# Values of bulk modulus, Young's modulus, density and Poisson's ratio in crystals that contain silicon

The 7 crystals that contain silicon in the table below were calculated with PET-OMAD-S in UPET, and for each we give the bulk modulus, Young's modulus, density and Poisson's ratio.

| crystal | structure | bulk modulus (GPa) | Young's modulus (GPa) | density (g/cm³) | Poisson's ratio |
|---|---|---|---|---|---|
| WMoSi2Ge2 | Cm | 193 | 351.4 | 9.5 | 0.196 |
| HfWSi | Ima2 | 188 | 239.1 | 13.5 | 0.288 |
| HfMoSi | P-62m | 179 | 234.3 | 10.4 | 0.282 |
| Si4GeC | C222_1 | 111 | 177.6 | 3.3 | 0.234 |
| MoSiAs | P4/nmm | 161 | 176.9 | 7.3 | 0.317 |
| CuSiAsS | R3m | 82 | 98.2 | 4.4 | 0.301 |
| SiGe2Pb | P-4m2 | 54 | 63.8 | 6.1 | 0.305 |

Crystals with a higher Young's modulus mostly show a lower Poisson's ratio, although not every pair need follow this. The trend does not hold for HfWSi and Si4GeC. Although the Young's modulus of HfWSi is higher (239.1 GPa versus 177.6 GPa), its Poisson's ratio (0.288) is higher than that of Si4GeC (0.234). The 3 crystals that contain germanium have a mean Poisson's ratio of 0.245, compared with 0.297 for the rest. Si4GeC (177.6 GPa) and MoSiAs (176.9 GPa) match closely in Young's modulus. Their Poisson's ratio, however, is 0.234 and 0.317, respectively. The Poisson's ratio is highest for MoSiAs (0.317) and lowest for WMoSi2Ge2 (0.196).